The table below lists the gap between filled and empty levels and substitution energy of 11 nickel-doped crystals that contain oxygen, all of which I calculated with r2SCAN in the unnamed code.

| crystal | crystal structure | defect | gap between filled and empty levels (eV) | substitution energy (eV) |
|---|---|---|---|---|
| K2Ag2SiGeO6 | C2 | Ni-doped, cell of 36 atoms | 0.146 | 0.31 |
| BaCu2O2 | I4_1/amd | Ni-doped, cell of 30 atoms | 1.005 | 0.42 |
| ZnH2O2 | – | Ni-doped, sheet, cell of 45 atoms | 2.331 | 0.78 |
| ZnAlInO4 | Imma | Ni-doped, cell of 28 atoms | 0.276 | 1.40 |
| CrFeO3 | R-3 | Ni-doped, cell of 40 atoms | 0.000 | 1.46 |
| Li6BrClO2 | P4/mmm | Ni-doped, cell of 30 atoms | 1.052 | 3.07 |
| Li2O | Pnma | Ni-doped, cell of 48 atoms | 1.666 | 3.60 |
| GaInO3 | P6_3/mmc | Ni-doped, cell of 40 atoms | 0.000 | 3.72 |
| MgAl2O4 | Cmcm | Ni-doped, cell of 70 atoms | 1.021 | 5.69 |
| BaTiO3 | P6_3/mmc | Ni-doped, cell of 30 atoms | 1.216 | 8.37 |
| SrHfTiPbO6 | Pmm2 | Ni-doped, cell of 40 atoms | 0.605 | 9.30 |

I also checked whether the substitution energy depends on the gap between filled and empty levels, but the values in the table show no clear link. Ni-doped BaCu2O2 and Ni-doped MgAl2O4 have nearly the same gap between filled and empty levels (1.005 eV and 1.021 eV), but their substitution energies are clearly different, at 0.42 eV and 5.69 eV.